The table lists maximum zone-centre phonon frequency without LO shift, volume per atom, formation energy and density for 13 crystals of space group I4/mmm, calculated with SevenNet-l3i5 in SevenNet 0.13.0.

| crystal | max. phonon at Γ, no LO shift (cm⁻¹) | volume per atom (Å³) | formation energy (eV/atom) | density (g/cm³) |
|---|---|---|---|---|
| Sr4As2O | 325.6 | 28.143 | -1.622 | 4.4 |
| NbSi2 | 393.5 | 14.596 | -0.478 | 5.7 |
| Zr2HfN3 | 497.2 | 12.072 | -1.747 | 9.2 |
| YAg2P2 | 335.3 | 19.041 | -0.452 | 6.4 |
| BaSrAs | 142.9 | 35.779 | -0.826 | 4.6 |
| YScIn2N4 | 468.3 | 13.163 | -0.735 | 6.6 |
| CoNi4Si10 | 370.7 | 13.211 | -0.394 | 4.8 |
| Al10CuPt4 | 256.9 | 17.262 | -0.777 | 7.1 |
| Co2Pt3Si10 | 390.6 | 14.698 | -0.485 | 7.4 |
| Cd4CBr4 | 382.4 | 22.788 | -0.165 | 6.3 |
| Mg3Cu2O5 | 543.3 | 9.565 | -1.796 | 4.9 |
| BaCaAs | 215.7 | 33.414 | -0.787 | 4.2 |
| BaMgAs | 293.6 | 33.400 | -0.421 | 3.9 |

The maximum zone-centre phonon frequency without LO shift is highest for Mg3Cu2O5 (543.3 cm⁻¹) and lowest for BaSrAs (142.9 cm⁻¹). On the whole, the volume per atom is smaller for crystals whose maximum zone-centre phonon frequency without LO shift is higher. Not every pair fits. Although the maximum zone-centre phonon frequency without LO shift of Sr4As2O is higher than that of Al10CuPt4 (325.6 cm⁻¹, 256.9 cm⁻¹), its volume per atom, 28.143 Å³, is larger than the 17.262 Å³ of Al10CuPt4. The 3 crystals that contain barium have a mean maximum zone-centre phonon frequency without LO shift of 217.4 cm⁻¹, the others one of 396.4 cm⁻¹.